Using VASP with SCAN, the mean nearest-neighbour distance, band gap and effective electron mass were computed for 13 crystals that contain oxygen. The table below summarises the results.

```
crystal    structure  mean nearest-neighbour distance (Å)  band gap (eV)  electron mass (mₑ)
KCdHCO3        P-6m2                                1.655          1.889                 0.4
SnSiO4        I4_1md                                1.806          3.216                 0.3
WSnO5           I4mm                                1.851          2.523                 1.3
AlGaO3        I4/mcm                                1.876          1.029                 0.2
SrWO4         I4_1/a                                1.921          4.879                 3.0
CaZrAl2O6        R32                                1.930          4.204                 1.4
ZrHf2TiO8        I-4                                1.964          3.771                 2.9
LiNbO3          R-3c                                1.965          2.798                 0.6
SrZrAl2O6     P4/mmm                                1.977          2.126                 0.6
CrO         P4_2/mmc                                1.985          1.652                 0.9
ScIn3O6           Pc                                2.116          2.425                 0.3
HfTiPb2O6      Fm-3m                                2.142          2.806                 0.8
BaHf2PbO6       Pmm2                                2.170          4.019                 0.9
```

The largest band gap in the table was that of SrWO4 (4.879 eV), and the smallest was that of AlGaO3 (1.029 eV). The effective electron mass and the band gap generally rose together: a larger effective electron mass mostly went with a larger band gap. Compared with SnSiO4, CrO had a larger effective electron mass, 0.9 mₑ against 0.3 mₑ, and yet a smaller band gap, 1.652 eV against 3.216 eV, contrary to the tendency.